Listed below are 8 point defects in crystals that contain manganese with their change in volume per atom and distance to the site's neighbours, calculated in the unnamed plane-wave code at the PBE level.

```
crystal  crystal structure                      defect  change in volume (%)  mean distance to neighbours (Å)
MnHgO3    cubic perovskite                    12.5% Ag                −0.540                            2.731
TiMnP2               P-3m1                    12.5% Se                 2.178                            2.548
MnCd2S3               P3m1                    12.5% In                 0.884                            2.594
MnSnO3                 R-3  Cr-doped, cell of 40 atoms                −2.441                            2.005
Mn2AlAs               P2_1                      25% Si                −1.621                            2.694
VMnB2O6                R-3  Sb-doped, cell of 40 atoms                 4.012                            2.018
MnS                  I-4m2  Zn-doped, cell of 32 atoms                 0.128                            2.358
Mn3O4             I4_1/amd   N-doped, cell of 28 atoms                −1.857                            1.968
```

The change in volume per atom is largest for Sb-doped VMnB2O6, at 4.012 %, and smallest for Cr-doped MnSnO3, at −2.441 %. In this set, the change in volume per atom does not follow the distance to the site's neighbours in any clear way. Cr-doped MnSnO3 and Sb-doped VMnB2O6 have nearly the same distance to the site's neighbours (2.005 Å and 2.018 Å) but clearly different changes in volume per atom (−2.441 % and 4.012 %).